**Formation energy, lattice parameter c and volume per atom in crystals of space group Pmn2_1 that contain carbon, calculated values**

The table holds 7 crystals of space group Pmn2_1 that contain carbon. It lists their formation energy, lattice parameter c and volume per atom. GPAW 26.7.0 was used to compute these with PBE.

```
crystal  formation energy (eV/atom)   c (Å)  volume per atom (Å³)
Ru2TeC                       0.3101  5.4853                 15.58
TiCO4                       -1.4434  5.9994                 13.60
Ti2SiC                      -0.5293  4.8646                 12.37
Co2CS                        0.1166  5.2127                 11.12
Ir2B3C                       0.1149  4.7629                 10.16
Os2B3C                       0.1868  4.6071                  9.05
Ru2B3C                       0.0313  4.6062                  8.90
```

Of all crystals here, Ru2TeC has the largest volume per atom. Its value is 15.58 Å³. The smallest volume per atom is that of Ru2B3C, at 8.90 Å³. The volume per atom mostly grows with the lattice parameter c. A few crystals may break this pattern. Compare TiCO4 with Ru2TeC. The lattice parameter c is larger for TiCO4, at 5.9994 Å against 5.4853 Å. The volume per atom of TiCO4, 13.60 Å³, is nevertheless smaller than that of Ru2TeC, 15.58 Å³. Among the crystals here, 3 contain boron. For these, the volume per atom averages 9.37 Å³. For all others it averages 13.17 Å³.